I ran WC calculations in GPAW 26.7.0 on 9 films that contain tin, and the table below collects their band gap and ionisation energy. Structures had been relaxed with r2SCAN prior to these runs.

```json
[
  {"crystal": "SnSiO4(010)", "crystal structure": "P2_12_12", "film": "4.9 Å", "band gap (eV)": 3.0, "ionisation energy (eV)": 7.9},
  {"crystal": "Sr2TiSnO6(100)", "crystal structure": "I4/m", "film": "11.2 Å", "band gap (eV)": 2.7, "ionisation energy (eV)": 6.3},
  {"crystal": "Rb2SnBr6(111)", "crystal structure": "Fm-3m", "film": "12.3 Å", "band gap (eV)": 1.4, "ionisation energy (eV)": 6.2},
  {"crystal": "TiSnS4(110)", "crystal structure": "Imma", "film": "7.5 Å", "band gap (eV)": 0.6, "ionisation energy (eV)": 6.2},
  {"crystal": "Si3GeSn2(11-20)", "crystal structure": "P3m1", "film": "4.1 Å, H-capped", "band gap (eV)": 2.0, "ionisation energy (eV)": 4.9},
  {"crystal": "ZnSnAs2(110)", "crystal structure": "I-42d", "film": "8.3 Å", "band gap (eV)": 0.5, "ionisation energy (eV)": 4.9},
  {"crystal": "GeSnTeSe(11-20)", "crystal structure": "R3m", "film": "6.3 Å", "band gap (eV)": 0.6, "ionisation energy (eV)": 4.9},
  {"crystal": "Sn3Te2Se(11-20)", "crystal structure": "P-3m1", "film": "4.4 Å", "band gap (eV)": 1.0, "ionisation energy (eV)": 4.6},
  {"crystal": "Si4GeSn(010)", "crystal structure": "Imm2", "film": "18.0 Å, H-capped", "band gap (eV)": 0.3, "ionisation energy (eV)": 4.1}
]
```

On the whole, the band gap follows the ionisation energy: a higher ionisation energy mostly comes with a larger band gap. I note an exception in TiSnS4(110) and Si3GeSn2(11-20). The ionisation energy is 6.2 eV for TiSnS4(110) and 4.9 eV for Si3GeSn2(11-20), and the band gap is 0.6 eV and 2.0 eV, so the band gap of TiSnS4(110) is smaller. I find another exception in ZnSnAs2(110) and Sn3Te2Se(11-20): ZnSnAs2(110) has the higher ionisation energy of the two (4.9 eV versus 4.6 eV) and still shows a smaller band gap (0.5 eV versus 1.0 eV). The highest ionisation energy in the table belongs to SnSiO4(010), at 7.9 eV, and the lowest to Si4GeSn(010), at 4.1 eV. The ionisation energy hardly differs between Sr2TiSnO6(100) (6.3 eV) and Rb2SnBr6(111) (6.2 eV), while the band gap does, at 2.7 eV against 1.4 eV.